Crystals that contain calcium: density of states near the Fermi level, band gap and density

Table contents: density of states near the Fermi level, band gap and density of 8 crystals that contain calcium, from r2SCAN+rVV10 calculations performed with VASP 6.6.1. The mean atomic mass column is obtained from composition alone, not from the calculations.

```
crystal	mean atomic mass (u)	DOS within 0.2 eV of the Fermi level (states/eV per atom)	band gap (eV)	density (g/cm³)
Ca2SnPBr3 (P4/mmm)	67.08	0.1	0.000	3.83
CaGa2C2 (P2/m)	40.71	0.3	0.000	4.65
CaZnGeSb2 (P-6m2)	84.32	0.3	0.000	4.92
CaZnGeBi2 (P-6m2)	119.21	0.4	0.000	6.56
CaLa2BiO6 (R-3)	62.29	0.5	0.000	6.50
Ca3GeN (Pm-3m)	41.37	0.7	0.000	3.13
CaIr2 (cubic Laves)	141.51	0.9	0.000	13.24
CaRh2 (cubic Laves)	81.97	1.0	0.000	7.79
```

CaIr2 has the highest density in the table (13.24 g/cm³), and Ca3GeN has the lowest density (3.13 g/cm³). Crystals with a higher mean atomic mass tend to have a higher density. For Ca2SnPBr3 and CaGa2C2 the trend does not hold: Ca2SnPBr3 has the higher mean atomic mass (67.08 u, 40.71 u for CaGa2C2), and its density of 3.83 g/cm³ is lower than the 4.65 g/cm³ of CaGa2C2. Despite heavier atoms, Ca2SnPBr3 falls below CaGa2C2 in density. This follows from the larger volume per atom, 29.06 Å³ against 14.54 Å³, as density is the ratio of mean atomic mass to volume per atom.